Crystals that contain caesium: minimum direct gap and effective electron mass

This entry records minimum direct gap and effective electron mass for 11 crystals that contain caesium. None of the values are measured: each comes from an LDA calculation in GPAW 26.7.0. These runs used structures relaxed previously with PBEsol.

<table>
<tr><th>crystal</th><th>structure</th><th>minimum direct gap (eV)</th><th>electron mass (mₑ)</th></tr>
<tr><td>CsReO4</td><td>I4_1/amd</td><td>4.12</td><td>2.13</td></tr>
<tr><td>Cs2SeCl6</td><td>Fm-3m</td><td>2.73</td><td>0.59</td></tr>
<tr><td>Cs4GeSnCl12</td><td>R-3m</td><td>2.15</td><td>0.57</td></tr>
<tr><td>Cs2LaAgCl6</td><td>Fm-3m</td><td>3.52</td><td>0.57</td></tr>
<tr><td>CsRbMg2F6</td><td>P4/mmm</td><td>6.91</td><td>0.44</td></tr>
<tr><td>CsLiTa2O6</td><td>Fm-3m</td><td>2.00</td><td>0.39</td></tr>
<tr><td>Cs2AgBiCl6</td><td>Fm-3m</td><td>2.57</td><td>0.36</td></tr>
<tr><td>Cs2AgSbCl6</td><td>Fm-3m</td><td>2.21</td><td>0.34</td></tr>
<tr><td>Cs2AgAsCl6</td><td>Fm-3m</td><td>2.18</td><td>0.33</td></tr>
<tr><td>Cs2AgPCl6</td><td>Fm-3m</td><td>1.86</td><td>0.31</td></tr>
<tr><td>Cs4HgP2</td><td>R-3m</td><td>0.99</td><td>0.29</td></tr>
</table>

Taken across the table, the crystals with the larger effective electron mass mostly show the larger minimum direct gap too. Compare Cs2SeCl6 and CsRbMg2F6. Although Cs2SeCl6 has the larger effective electron mass (0.59 mₑ, with 0.44 mₑ for CsRbMg2F6), its minimum direct gap is smaller, at 2.73 eV against 6.91 eV.

A further case: Cs4GeSnCl12 has a larger effective electron mass than Cs2AgBiCl6 (0.57 mₑ as opposed to 0.36 mₑ), and yet the minimum direct gap of Cs4GeSnCl12, 2.15 eV, is smaller than that of Cs2AgBiCl6, 2.57 eV. The minimum direct gap is largest for CsRbMg2F6 (6.91 eV) and smallest for Cs4HgP2 (0.99 eV). The minimum direct gap climbs steadily down the group in Cs2AgPCl6 1.86 eV, Cs2AgAsCl6 2.18 eV, Cs2AgSbCl6 2.21 eV, Cs2AgBiCl6 2.57 eV, the rest of the formula staying the same.